Computed distance to the site's neighbours and density of states near the Fermi level of point defects in crystals that contain antimony

All values in the table come from PBEsol calculations in VASP, and they cover the distance to the site's neighbours and density of states near the Fermi level of 8 point defects in crystals that contain antimony.

\begin{tabular}{lrrrr}
\hline
crystal & crystal structure & defect & mean distance to neighbours (Å) & DOS within 0.4 eV of the Fermi level (states/eV per atom) \\
\hline
Cd6SnSb & P4/mmm & 8.33\% Pb & 3.2319 & 0.4 \\
Sb & R-3m & 3.12\% Pb, −1\% biaxial strain in the (0001) plane & 3.1344 & 0.3 \\
Ga2In3Sb4As & R3m & 16.7\% Pb & 2.9529 & 0.2 \\
Hf2GaSb3 & P-4m2 & 12.5\% W & 2.8891 & 0.3 \\
In3Sb2As & P3m1 & 8.33\% Pb & 2.8670 & 0.1 \\
AlBSb2 & R3m & Pb-doped, cell of 28 atoms & 2.8204 & 0.2 \\
InBSb2 & P-4m2 & Sn-doped, cell of 32 atoms & 2.8021 & 0.2 \\
NaZnSb & P4/nmm & Ga-doped, cell of 24 atoms & 2.7671 & 0.1 \\
\hline
\end{tabular}

- Crystals with a higher density of states near the Fermi level mostly have a larger distance to the site's neighbours as well, though not in every case.
- Sn-doped InBSb2 and In3Sb2As with 8.33% Pb go the other way. The density of states near the Fermi level is 0.2 states/eV per atom for Sn-doped InBSb2 and 0.1 states/eV per atom for In3Sb2As with 8.33% Pb, so higher for Sn-doped InBSb2, but the distance to the site's neighbours of Sn-doped InBSb2 is smaller, 2.8021 Å against 2.8670 Å.
- Of all the crystals here, Cd6SnSb with 8.33% Pb has the largest distance to the site's neighbours (3.2319 Å) and Ga-doped NaZnSb the smallest (2.7671 Å).